Reflectance at 589 nm and band gap of crystals of space group I-4 that contain selenium: calculated values

The table lists the reflectance at 589 nm and band gap of 7 crystals of space group I-4 that contain selenium, as calculated with HSE06 in VASP 6.6.1.

```
crystal      reflectance at 589 nm (%)  band gap (eV)
Li2AlGaSe4                          16          3.625
ZnCuAgSiSe4                         22          1.468
AlGaCu2Se4                          23          1.809
AlGaAu2Se4                          25          0.762
AlGaAg2Se4                          21          1.893
MgCuAgSiSe4                         20          1.876
CuAgHgSiSe4                         25          0.938
```

When one element is replaced by heavier members of its group, the reflectance at 589 nm varies without a consistent direction: AlGaCu2Se4 23 %, AlGaAg2Se4 21 %, AlGaAu2Se4 25 %. A tendency is seen for the reflectance at 589 nm to fall as the band gap rises: a larger band gap mostly goes with a lower reflectance at 589 nm. An exception is found in AlGaCu2Se4 and ZnCuAgSiSe4: the band gap of AlGaCu2Se4 is larger (1.809 eV against 1.468 eV), yet its reflectance at 589 nm is higher (23 % against 22 %).